Poisson's ratio, shear modulus and band gap for a set of crystals that contain barium

Each of the 9 crystals that contain barium in the table was calculated with HSE06 using the unnamed plane-wave code, and the columns give their Poisson's ratio, shear modulus and band gap.

```
crystal     structure  Poisson's ratio  shear modulus (GPa)  band gap (eV)
BaSrLi2Bi2      P-3m1             0.18                   24            1.0
BaMgAl3         I-4m2             0.19                   38            0.0
BaAuSi2Ge        I4mm             0.21                   51            0.0
Ba6SiGeO2      P4/mmm             0.22                   29            0.0
Ba2ZrPdO6       Fm-3m             0.25                  103            2.9
BaSr3CaO5          Cm             0.25                   54            4.1
Ba4CaO5          I4/m             0.28                   40            3.5
BaMnF6          Fm-3m             0.34                   16            5.7
BaSrAgSbO6        I-4             0.37                   34            2.2
```

On the whole, the Poisson's ratio is higher where the band gap is larger. The trend does not hold for BaSr3CaO5 and BaSrAgSbO6. With 4.1 eV, BaSr3CaO5 has the larger band gap (against 2.2 eV for BaSrAgSbO6), but its Poisson's ratio is lower: 0.25 against 0.37.